**Films that contain titanium: density of states near the Fermi level, surface energy and mean nearest-neighbour distance**

The table below lists the density of states near the Fermi level, surface energy and mean nearest-neighbour distance of 11 films that contain titanium, all calculated with PBEsol in GPAW 26.7.0.

```
crystal        crystal structure    film  DOS within 0.2 eV of the Fermi level (states/eV per atom)  surface energy (J/m²)  mean nearest-neighbour distance (Å)
Ti2W3(100)                  C2/m   6.4 Å                                                        1.2                    3.6                                 2.58
TiCu(001)                 P4/nmm  11.7 Å                                                        1.1                    2.7                                 2.56
Ti2Ga(10-10)            P6_3/mmc  11.6 Å                                                        1.5                    2.3                                 2.60
TiTa(100)                   Cmmm   9.7 Å                                                        1.5                    2.2                                 2.74
ZrTiSi2(010)              P2_1/m   5.5 Å                                                        0.5                    2.1                                 2.49
TiPtSi2(010)              Pmn2_1  16.4 Å                                                        0.5                    1.8                                 2.50
TiSi2(001)                  Cmcm  10.7 Å                                                        0.3                    1.8                                 2.47
TiGe2(001)                  Fddd   6.5 Å                                                        1.1                    1.8                                 2.64
Ti2Pd3(001)                 Cmcm   4.6 Å                                                        1.0                    1.7                                 2.51
TiAl2N3(010)                Pmmn   8.2 Å                                                        0.1                    1.6                                 2.00
TiNiSiGe(100)             Pmn2_1   7.7 Å                                                        0.5                    1.4                                 2.41
```

The surface energy ranges from 1.4 J/m² for TiNiSiGe(100) up to 3.6 J/m² for Ti2W3(100). If you sort the crystals by density of states near the Fermi level, the surface energy generally climbs along with it, if not at every single step. Not every crystal fits, though. TiTa(100) has a higher density of states near the Fermi level than TiCu(001) (1.5 states/eV per atom against 1.1 states/eV per atom), yet a lower surface energy (2.2 J/m² against 2.7 J/m²). TiGe2(001) is a further exception. Its density of states near the Fermi level is higher than that of ZrTiSi2(010) (1.1 states/eV per atom against 0.5 states/eV per atom), yet its surface energy is lower than that of ZrTiSi2(010) (1.8 J/m² against 2.1 J/m²).